For each of 10 sheets that contain selenium, the table shows the minimum direct gap and ionisation energy. These are calculated values (vdW-DF-cx, SIESTA). The structures come from an earlier relaxation with PBE+D3(BJ).

| crystal | form | minimum direct gap (eV) | ionisation energy (eV) |
|---|---|---|---|
| MoSeS | 2 layers | 1.67 | 4.68 |
| Ga2TeSe | 2 layers | 1.14 | 4.97 |
| Bi2Te2Se | parallel, Te over Bi | 0.74 | 5.21 |
| Sb2Se3 | single layer | 0.96 | 5.23 |
| BiSbTeSe2 | 2 layers | 0.58 | 5.41 |
| PtSnSe4 | single layer | 1.32 | 5.61 |
| In2SeS | 2 layers | 1.27 | 5.78 |
| Ga3SeS2 | single layer | 2.46 | 6.01 |
| Sn5Se3S7 | single layer | 0.96 | 6.22 |
| Sn2SeS3 | 3 layers | 1.23 | 6.41 |

The largest minimum direct gap belongs to Ga3SeS2 (2.46 eV), the smallest minimum direct gap to BiSbTeSe2 (0.58 eV). The ionisation energy and the minimum direct gap show no clear relation in this table. The 3 crystals that contain tellurium have a mean minimum direct gap of 0.82 eV, the rest one of 1.41 eV.